### Table of minimum direct gap and mean nearest-neighbour distance, crystals that contain sulfur

This memo covers 9 crystals that contain sulfur. For each, minimum direct gap and mean nearest-neighbour distance were calculated with PBEsol, using VASP 6.6.1.

| crystal | structure | minimum direct gap (eV) | mean nearest-neighbour distance (Å) |
|---|---|---|---|
| BeS2 | Cccm | 1.10 | 2.0808 |
| TiZnCu2Se2S2 | Fmm2 | 0.61 | 2.3017 |
| Sr2SO | R-3m | 2.68 | 2.7214 |
| HfPbSO2 | Pmm2 | 1.37 | 2.3133 |
| AgBiS2 | R3m | 1.51 | 2.5495 |
| Ag3SCl | R3 | 0.81 | 2.5127 |
| Ba2SeS | P4/mmm | 1.91 | 3.2225 |
| Ca2SeS | P-6m2 | 2.71 | 2.8100 |
| AlGaHgS4 | P2 | 1.87 | 2.3102 |

The trend is positive. Crystals whose mean nearest-neighbour distance is larger usually show a larger minimum direct gap. Ag3SCl and AlGaHgS4 go against this. Ag3SCl has the larger mean nearest-neighbour distance (2.5127 Å against 2.3102 Å), yet its minimum direct gap is smaller: 0.81 eV against 1.87 eV. Ca2SeS has the largest minimum direct gap in the table, at 2.71 eV. TiZnCu2Se2S2 has the smallest, at 0.61 eV.